Below are 12 crystals that contain chlorine with their Fermi velocity, net spin moment per atom and degree of spin polarisation near the Fermi level. The values come from calculations with rev-vdW-DF2, run in VASP. The mean atomic mass is not a calculated result. It follows from the formula. These calculations do not tell whether each crystal can be made. Some of them exist only on paper.

| crystal | structure | mean atomic mass (u) | mean Fermi velocity (×10⁵ m/s) | net moment per atom (μB) | degree of spin polarisation (%) |
|---|---|---|---|---|---|
| Fe2AsCl | P4mm | 55.52 | 2.83 | 1.16 | 16.8 |
| MnInPCl | R3m | 59.05 | 2.80 | 0.68 | 52.6 |
| MnFeAsCl | Pmm2 | 55.29 | 2.73 | 0.96 | 49.8 |
| CrSbCl | P3m1 | 69.74 | 2.54 | 1.19 | 63.6 |
| Fe2PCl | P4mm | 44.53 | 2.32 | 1.06 | 23.6 |
| FePdAsCl | Pmm2 | 68.16 | 1.97 | 0.71 | 40.6 |
| FeNiAsCl | Pmm2 | 56.23 | 1.62 | 0.66 | 40.1 |
| CrAsCl | P3m1 | 54.12 | 1.59 | 1.05 | 66.1 |
| CuCl2 | R-3m | 44.82 | 1.51 | 0.33 | 92.4 |
| FeCl2 | R-3m | 42.25 | 1.50 | 1.33 | 100.0 |
| FeCl2 | P-3m1 | 42.25 | 1.47 | 1.33 | 100.0 |
| FeCl2 | fluorite | 42.25 | 0.43 | 1.33 | 100.0 |

In general, the higher the degree of spin polarisation near the Fermi level, the lower the Fermi velocity. This does not hold for MnInPCl and Fe2PCl. MnInPCl has the higher degree of spin polarisation near the Fermi level of the two, 52.6 % against 23.6 %. Its Fermi velocity of 2.80 ×10⁵ m/s is higher than the 2.32 ×10⁵ m/s of Fe2PCl. Fe2AsCl has the highest Fermi velocity in the table, 2.83 ×10⁵ m/s. FeCl2 (fluorite) has the lowest Fermi velocity, 0.43 ×10⁵ m/s.